Calculated maximum atomic spin moments of crystals of two elements

We calculated the maximum atomic spin moments of 9 crystals of two elements with AM05, using Quantum ESPRESSO, and collect the results in the table below. Structural relaxation had been carried out separately with PBE before the properties were computed. The mean atomic mass is determined by the composition and is therefore not an outcome of the calculations.

| crystal | structure | mean atomic mass (u) | max. spin moment of an atom (μB) |
|---|---|---|---|
| CoIr | R-3m | 126 | 1.7 |
| CrTe | NiAs type | 90 | 3.3 |
| FeSb | NiAs type | 89 | 1.4 |
| CoRu | P4/mmm | 80 | 0.5 |
| Co3Pd | R-3m | 71 | 1.9 |
| Co3Ru | Cu3Au type | 69 | 0.9 |
| Co3Cu2 | P3m1 | 61 | 1.7 |
| FeCo | CsCl type | 57 | 2.7 |
| Fe4N | Pm-3m | 47 | 2.7 |

Within this set, the maximum atomic spin moment and the mean atomic mass show no clear relation to each other. Among the crystals considered, CrTe has the largest maximum atomic spin moment (3.3 μB), whereas CoRu has the smallest maximum atomic spin moment (0.5 μB). Averaged over the 6 crystals that contain cobalt, the maximum atomic spin moment is 1.6 μB, against 2.5 μB for the others.